Here we have 13 films with (110) faces that contain silver. For each one, the work function and density of states near the Fermi level were calculated with PBEsol in VASP.

| crystal | crystal structure | film | work function (eV) | DOS within 0.2 eV of the Fermi level (states/eV per atom) |
|---|---|---|---|---|
| AgIrRu2(110) | – | 8 Å, Ag at the surface | 4.95 | 1.2 |
| AgAu5(110) | – | 8 Å, Au at the surface | 4.94 | 0.3 |
| Ni2CuAg(110) | – | 8 Å, Cu at the surface | 4.88 | 1.5 |
| Al2NiAgRu(110) | I4mm | 8.4 Å | 4.77 | 0.5 |
| AgRh4(110) | – | 13 Å, Ag at the surface | 4.44 | 1.1 |
| TiCu2AgW(110) | I4mm | 5.7 Å | 4.32 | 1.2 |
| In3Ag2(110) | – | 13 Å, Ag at the surface | 4.26 | 0.4 |
| MgAg(110) | CsCl type | 11.6 Å | 4.17 | 0.3 |
| ScAlAg2(110) | Heusler | 9.2 Å | 4.09 | 0.6 |
| Zr4CuAgPt2(110) | – | 9 Å, Ag at the surface | 3.85 | 0.9 |
| ScAg(110) | CsCl type | 14.4 Å | 3.67 | 1.0 |
| Mg2InAg(110) | – | 9 Å, Ag at the surface | 3.62 | 0.4 |
| CaLaMg2Ag4(110) | – | 10 Å, Ca at the surface | 2.88 | 0.6 |

3 of the crystals contain copper. Their average density of states near the Fermi level comes to 1.2 states/eV per atom. The other crystals average 0.6 states/eV per atom. For these crystals, the density of states near the Fermi level and the work function show no clear link.